Crystals of space group P2/m: effective hole mass and band gap

Calculated values of effective hole mass and band gap follow for 8 crystals of space group P2/m. Method: PBE. Program: SIESTA. Mean atomic mass comes from the chemical formula, not from the calculations.

```
crystal,hole mass (mₑ),mean atomic mass (u),band gap (eV)
Mg8ZnCdO10,1.1,26.6,2.71
Sc5InN6,0.4,35.3,0.51
LuYF6,2.0,47.2,7.15
Sr4ZrHfO8,1.3,53.4,3.49
LaLuF6,3.8,53.5,6.36
ZrHf3O8,2.0,62.9,3.61
La4SeSO4,1.3,73.1,2.70
MgZnPb6Se8,0.1,122.8,0.37
```

- The effective hole mass of LaLuF6 is the largest in the set (3.8 mₑ). The effective hole mass of MgZnPb6Se8 is the smallest (0.1 mₑ).
- Crystals with a larger effective hole mass mostly have a larger band gap as well.
- LaLuF6 and LuYF6 do not fit. With 3.8 mₑ against 2.0 mₑ, LaLuF6 has the larger effective hole mass. Its band gap, 6.36 eV, is nonetheless smaller than that of LuYF6, 7.15 eV.